For 8 films with (110) faces that contain platinum, the table gives density of states near the Fermi level, work function and surface energy as calculated with PBEsol in GPAW.

```
crystal        crystal structure   film  DOS within 0.2 eV of the Fermi level (states/eV per atom)  work function (eV)  surface energy (J/m²)
PtRh(110)                 P4/mmm  7.7 Å                                                        1.6               5.475                    2.5
FeCoNiPt(110)               Pmm2  6.3 Å                                                        1.0               5.242                    2.1
CuPtO2(110)                 Pmna  9.9 Å                                                        0.6               5.115                    1.4
ZnCuPt2(110)             Heusler  4.2 Å                                                        0.6               5.201                    1.8
LiMg2Pt(110)             Heusler  4.5 Å                                                        0.5               3.579                    1.0
AlPt(110)                  P2_13  6.9 Å                                                        0.5               4.642                    2.0
ZnCdPt2(110)              P4/mmm  6.1 Å                                                        0.3               4.781                    1.6
NiPtSi2(110)                P4mm  9.2 Å                                                        0.2               4.914                    0.9
```

- As a rule, where the density of states near the Fermi level is higher, the surface energy is higher too.
- Against this tendency, CuPtO2(110) has a higher density of states near the Fermi level than AlPt(110) (0.6 states/eV per atom against 0.5 states/eV per atom) and yet a lower surface energy (1.4 J/m² against 2.0 J/m²).
- The highest density of states near the Fermi level in the table belongs to PtRh(110), 1.6 states/eV per atom, the lowest to NiPtSi2(110), 0.2 states/eV per atom.